Let's look at 13 crystals of space group P2_1/m. We use VASP 6.6.1 with PBEsol to calculate their Debye temperature, longitudinal speed of sound, Young's modulus and effective electron mass, and the table sums them up.

```
crystal      elastic Debye temperature (K)  longitudinal speed of sound (km/s)  Young's modulus (GPa)  electron mass (mₑ)
NaClO3                               227.7                                3.64                     19                2.41
Ba2BrClF2                            230.6                                3.78                     52                0.53
TiSnO3                               323.7                                4.06                     70                3.56
Li2H4BrClO2                          381.0                                4.57                     41                0.41
NaHO                                 403.6                                4.85                     39                0.46
HfTiS4                               345.2                                5.03                    104                0.38
LuYO3                                353.3                                5.25                    134                0.88
LuScO3                               369.4                                5.31                    129                1.16
GeSn2N4                              364.6                                5.76                    113                0.13
MgZnCdO3                             462.4                                6.06                    160                0.20
Si2PbN4                              407.4                                6.31                    130                0.41
Ge2SnN4                              443.7                                6.51                    150                0.19
Si2SnN4                              559.8                                7.98                    179                0.40
```

If we compare any two crystals, the one with the higher longitudinal speed of sound most often has the smaller effective electron mass. Take LuScO3 and Li2H4BrClO2. The longitudinal speed of sound of LuScO3 is higher, 5.31 km/s against 4.57 km/s, but its effective electron mass, 1.16 mₑ, is larger than that of Li2H4BrClO2, 0.41 mₑ. We get a mean effective electron mass of 1.30 mₑ for the 7 crystals that contain oxygen and 0.34 mₑ for all the others. TiSnO3 has the largest effective electron mass in the table, 3.56 mₑ, and GeSn2N4 has the smallest, 0.13 mₑ.